Crystals with the cubic perovskite structure: bulk modulus, density and mean nearest-neighbour distance

This table gives calculated values of the bulk modulus, density and mean nearest-neighbour distance for 12 crystals with the cubic perovskite structure, obtained with PET-MAD-S 1.6 in UPET.

| crystal | bulk modulus (GPa) | density (g/cm³) | mean nearest-neighbour distance (Å) |
|---|---|---|---|
| RbPbI3 | 16.6 | 4.424 | 3.4232 |
| LiPbBr3 | 20.1 | 3.681 | 3.1912 |
| TlHgCl3 | 36.0 | 5.863 | 2.8432 |
| CsScCl3 | 37.7 | 3.493 | 2.7781 |
| KTaSe3 | 72.1 | 5.786 | 2.7508 |
| KTaS3 | 90.1 | 4.630 | 2.6207 |
| HfPbO3 | 177.4 | 10.228 | 2.2357 |
| KTaO3 | 181.7 | 6.987 | 2.1624 |
| MgAgF3 | 89.8 | 5.273 | 2.1145 |
| AgWO3 | 243.4 | 9.576 | 2.1067 |
| CaTiO3 | 188.0 | 3.954 | 2.0847 |
| LiSrH3 | 37.4 | 2.950 | 2.0581 |

Of the crystals listed, AgWO3 has the highest bulk modulus, 243.4 GPa, and RbPbI3 has the lowest, 16.6 GPa. Crystals with a higher bulk modulus tend to have a smaller mean nearest-neighbour distance. The tendency does not hold for HfPbO3 and LiSrH3. The bulk modulus of HfPbO3, 177.4 GPa, is higher than that of LiSrH3, 37.4 GPa, but its mean nearest-neighbour distance, 2.2357 Å, is larger than the 2.0581 Å of LiSrH3.